For 13 crystals that contain antimony, the mean nearest-neighbour distance and bulk modulus were computed at the PET-OMat-S+D3(BJ) level with UPET. The results are collected in the table.

```
crystal        structure  mean nearest-neighbour distance (Å)  bulk modulus (GPa)
Mg2Ge2Sb3As           C2                               2.5710                44.6
Al3SbAs2            P3m1                               2.4878                65.3
GaIn2Sb3            P3m1                               2.7448                44.2
Ga2In6SbAs7         Amm2                               2.5689                54.1
Al7Sb3As3P            P1                               2.4710                66.2
BiSb3Te6            C2/m                               3.0219                30.5
Sb6Te4Se3S2           Cm                               2.8692                31.4
Sb6Te8Se              Cm                               2.9896                27.8
Al4Ga2Sb4AsP        P3m1                               2.5316                58.5
CaLiSb            P4/nmm                               2.9065                40.8
InSbS               C2/m                               2.6396                20.5
Ga4BiSb3              Cc                               2.6643                46.8
Bi6Sb2Te10SeS         P1                               2.9836                34.2
```

Among the crystals listed, Al7Sb3As3P has the highest bulk modulus, at 66.2 GPa, and InSbS the lowest, at 20.5 GPa. Where the bulk modulus is higher, the mean nearest-neighbour distance is, as a rule, smaller. An exception is formed by CaLiSb and InSbS: the bulk modulus of CaLiSb (40.8 GPa) is higher than that of InSbS (20.5 GPa), yet its mean nearest-neighbour distance (2.9065 Å) is larger than that of InSbS (2.6396 Å). A mean bulk modulus of 63.3 GPa is found for the 3 crystals that contain aluminium, compared with 37.5 GPa for the remainder.